Computed formation energy and volume per atom for a set of crystals of space group R-3m

For 15 crystals of space group R-3m, the formation energy and volume per atom were calculated with r2SCAN in the unnamed code. The results follow.

| crystal | formation energy (eV/atom) | volume per atom (Å³) |
|---|---|---|
| CdHg4Te4Se | −0.12 | 27.35 |
| InAuSn | −0.19 | 24.40 |
| HgAsSe2 | −0.02 | 23.12 |
| In2Ag3 | 0.03 | 19.75 |
| TiTa | 0.14 | 17.96 |
| Ga2AsP | −0.04 | 17.83 |
| Ni3SnPbS2 | −0.39 | 17.02 |
| ZnNiSe2 | −0.31 | 16.93 |
| Ta6V7 | −0.09 | 15.58 |
| Al2Cu3Pt3 | −0.53 | 13.51 |
| CuScO2 | −2.60 | 12.71 |
| Hf3Ta5C8 | −0.93 | 11.57 |
| Ta4VC5 | −0.69 | 10.70 |
| TiTaN2 | −1.50 | 10.07 |
| HfTi4N5 | −1.92 | 9.93 |

A larger volume per atom generally goes with a higher formation energy. CdHg4Te4Se and TiTa depart from this. CdHg4Te4Se has the larger volume per atom (27.35 Å³ against 17.96 Å³), yet its formation energy is lower (−0.12 eV/atom against 0.14 eV/atom).